## Single layers: computed mean nearest-neighbour distance and band gap

The table lists 12 single layers. For each, the mean nearest-neighbour distance and band gap come from vdW-DF-C09 calculations run in SIESTA.

```
crystal	mean nearest-neighbour distance (Å)	band gap (eV)
WS2	2.4233	0.0
ReSeS	2.4371	0.0
CuI2	2.5745	0.0
SrZrTe6	3.0946	0.0
In2SbF	2.4975	0.7
In2SbI	2.9921	1.0
In2SbCl	2.8878	1.1
In2SbBr	2.9526	1.1
In4Se3S	2.6269	1.7
In4SeS3	2.5640	1.9
InS	2.5447	2.0
MgI2	2.7637	3.7
```

CuI2 and In4SeS3 have nearly the same mean nearest-neighbour distance (2.5745 Å and 2.5640 Å) but clearly different band gaps (0.0 eV and 1.9 eV). Sorting by mean nearest-neighbour distance does not sort the band gap in any recognizable way.